### Calculated Young's modulus, mean nearest-neighbour distance and minimum optical phonon frequency for crystals of space group R3

The table summarizes the Young's modulus, mean nearest-neighbour distance and minimum optical phonon frequency computed for 10 crystals of space group R3, using the SevenNet-0 method as implemented in SevenNet.

| crystal | Young's modulus (GPa) | mean nearest-neighbour distance (Å) | min. optical phonon at Γ (cm⁻¹) |
|---|---|---|---|
| Mg2SiGeO6 | 238.81 | 1.87 | 222.6 |
| YScAl2O6 | 236.11 | 1.95 | 146.9 |
| Ni3SeO6 | 179.72 | 1.91 | 147.9 |
| Mg2ZrTiO6 | 170.02 | 2.01 | 163.8 |
| ScAlInBiO6 | 136.33 | 2.04 | 77.0 |
| TiFe2BiO6 | 101.90 | 2.00 | 102.6 |
| Ti2FeNiO6 | 76.55 | 1.92 | 143.8 |
| FeRuBi2O6 | 73.47 | 2.10 | 75.7 |
| ZnSnBi2O6 | 73.17 | 2.12 | 80.3 |
| Ir4Si3Ge | 58.41 | 2.48 | 61.6 |

- Crystals with a higher Young's modulus tend to show a higher minimum optical phonon frequency as well.
- An exception is provided by YScAl2O6 and Mg2ZrTiO6: YScAl2O6 has the higher Young's modulus (236.11 GPa against 170.02 GPa), yet its minimum optical phonon frequency is lower (146.9 cm⁻¹ against 163.8 cm⁻¹).
- Among the crystals listed, Mg2SiGeO6 exhibits the highest Young's modulus, at 238.81 GPa, while Ir4Si3Ge exhibits the lowest, at 58.41 GPa.